# The net spin moment per atom, mean nearest-neighbour distance and density of crystals of the CsCl type from calculation

I ran PBE calculations in GPAW 26.7.0 for 13 crystals of the CsCl type, and the table gives their net spin moment per atom, mean nearest-neighbour distance and density.

| crystal | net moment per atom (μB) | mean nearest-neighbour distance (Å) | density (g/cm³) |
|---|---|---|---|
| AlFe | 0.4 | 2.50 | 5.741 |
| ZrV | 1.1 | 2.90 | 6.317 |
| FeNi | 1.8 | 2.47 | 8.149 |
| NbFe | 0.5 | 2.66 | 8.533 |
| CoCu | 0.8 | 2.46 | 8.853 |
| NiCu | 0.1 | 2.46 | 8.869 |
| FeRh | 2.1 | 2.61 | 9.621 |
| FeRu | 1.5 | 2.56 | 10.046 |
| NiPd | 0.5 | 2.59 | 10.300 |
| CuRh | 0.5 | 2.59 | 10.382 |
| MnAu | 0.0 | 2.78 | 12.704 |
| MnPt | 2.2 | 2.71 | 13.600 |
| FeW | 0.9 | 2.61 | 14.510 |

In this table, the net spin moment per atom and the mean nearest-neighbour distance show no clear relation. The net spin moment per atom is largest for MnPt (2.2 μB) and smallest for MnAu (0.0 μB).